## Calculated outward shift of the neighbours and maximum shift of a host atom of point defects in crystals that contain titanium

The table lists the outward shift of the neighbours and maximum shift of a host atom of 15 point defects in crystals that contain titanium, calculated with MEAM in LAMMPS 22 Jul 2025.

<table>
<tr><th>crystal</th><th>crystal structure</th><th>defect</th><th>mean outward shift of neighbours (Å)</th><th>max. shift of a host atom (Å)</th></tr>
<tr><td>Ti3AlN4</td><td>P-43m</td><td>Ti-on-Al antisite, cell of 32 atoms</td><td>0.3</td><td>0.28</td></tr>
<tr><td>TiN</td><td>I4/mmm</td><td>Ti vacancy, +3.6% biaxial strain in the (001) plane, cell of 31 atoms</td><td>0.1</td><td>0.16</td></tr>
<tr><td>TiAl4Ni</td><td>Amm2</td><td>Al-on-Ni antisite, cell of 36 atoms</td><td>0.1</td><td>0.08</td></tr>
<tr><td>TiPt</td><td>Pmma</td><td>Ti-on-Pt antisite, cell of 32 atoms</td><td>0.0</td><td>0.04</td></tr>
<tr><td>TiAlNi6</td><td>P4/mmm</td><td>Ti-on-Al antisite, cell of 32 atoms</td><td>0.0</td><td>0.05</td></tr>
<tr><td>TiAl3</td><td>C2/m</td><td>Ti-on-Al antisite (next to 7 Al and 5 Ti), cell of 24 atoms</td><td>0.0</td><td>0.04</td></tr>
<tr><td>TiPd3</td><td>Cu3Au type</td><td>Ti-on-Pd antisite, cell of 32 atoms</td><td>0.0</td><td>0.06</td></tr>
<tr><td>Ti</td><td>fcc</td><td>Ti vacancy, cell of 26 atoms</td><td>0.0</td><td>0.05</td></tr>
<tr><td>TiPt8</td><td>I4/mmm</td><td>Ti-on-Pt antisite (next to 11 Pt and 1 Ti), cell of 27 atoms</td><td>0.0</td><td>0.02</td></tr>
<tr><td>Ti2AlN3</td><td>C2/m</td><td>N vacancy (site 3 of 4), cell of 35 atoms</td><td>0.0</td><td>0.08</td></tr>
<tr><td>TiAl2</td><td>Cmmm</td><td>Ti vacancy, cell of 35 atoms</td><td>0.0</td><td>0.04</td></tr>
<tr><td>TiPt3</td><td>Cmmm</td><td>Pt vacancy (site 1 of 2), −0.5% biaxial strain in the (110) plane, cell of 31 atoms</td><td>0.0</td><td>0.04</td></tr>
<tr><td>Ti3Al</td><td>P6_3/mmc</td><td>Ti vacancy, cell of 23 atoms</td><td>0.0</td><td>0.06</td></tr>
<tr><td>TiCo2</td><td>cubic Laves</td><td>Co vacancy, cell of 23 atoms</td><td>−0.1</td><td>0.09</td></tr>
<tr><td>Ti2Ni</td><td>antifluorite</td><td>Ni vacancy, cell of 23 atoms</td><td>−0.1</td><td>0.12</td></tr>
</table>

The maximum shift of a host atom is largest for the Ti-on-Al antisite in Ti3AlN4 (0.28 Å) and smallest for the Ti-on-Pt antisite in TiPt8 (0.02 Å). Within this table, the outward shift of the neighbours does not follow the maximum shift of a host atom in any clear way. Averaged over the 3 crystals that contain nitrogen, the maximum shift of a host atom is 0.17 Å. For the rest it is 0.06 Å.